**The volume per atom, minimum direct gap, formation energy and density of crystals of three elements**

For 13 crystals of three elements, the volume per atom, minimum direct gap, formation energy and density were calculated with PBE using Quantum ESPRESSO, and the results are collected in the following table.

| crystal | volume per atom (Å³) | minimum direct gap (eV) | formation energy (eV/atom) | density (g/cm³) |
|---|---|---|---|---|
| LuScO3 (P3m1) | 11.8 | 4.2 | −3.51 | 7.5 |
| YNbO4 (I4_1/a) | 12.7 | 4.0 | −3.18 | 5.4 |
| Sr4HfO6 (R-3c) | 16.1 | 3.8 | −2.96 | 5.9 |
| Hf3GeO8 (Cm) | 13.8 | 3.3 | −2.91 | 7.4 |
| TaAlO4 (Pbcn) | 10.2 | 3.4 | −2.90 | 7.4 |
| SrCaO2 (P4/mmm) | 15.9 | 3.4 | −2.80 | 4.2 |
| BaBrCl (P4/nmm) | 33.3 | 4.4 | −2.47 | 4.2 |
| SrGeO3 (P6_3mc) | 13.8 | 3.1 | −2.13 | 5.0 |
| Rb4Br3Cl (Pm-3m) | 41.9 | 4.3 | −1.88 | 3.1 |
| Zr4SeS7 (R3m) | 24.4 | 0.4 | −1.53 | 3.8 |
| ZrPbS3 (Pnma) | 25.1 | 1.4 | −1.16 | 5.2 |
| CsSnI3 (cubic perovskite) | 50.1 | 0.5 | −1.08 | 4.2 |
| Tl3SbTe3 (R3m) | 37.7 | 0.6 | −0.22 | 7.0 |

The largest volume per atom in the table belongs to CsSnI3 (50.1 Å³), while TaAlO4 has the smallest (10.2 Å³). The formation energy and the volume per atom tend to rise together: most crystals with a higher formation energy also have a larger volume per atom. Not every pair follows this rule. With −2.13 eV/atom against −2.96 eV/atom, SrGeO3 has a higher formation energy than Sr4HfO6, but its volume per atom is smaller: 13.8 Å³ compared with 16.1 Å³. Of the crystals listed, 7 contain oxygen. Their mean volume per atom is 13.5 Å³, while the mean for all others is 35.4 Å³.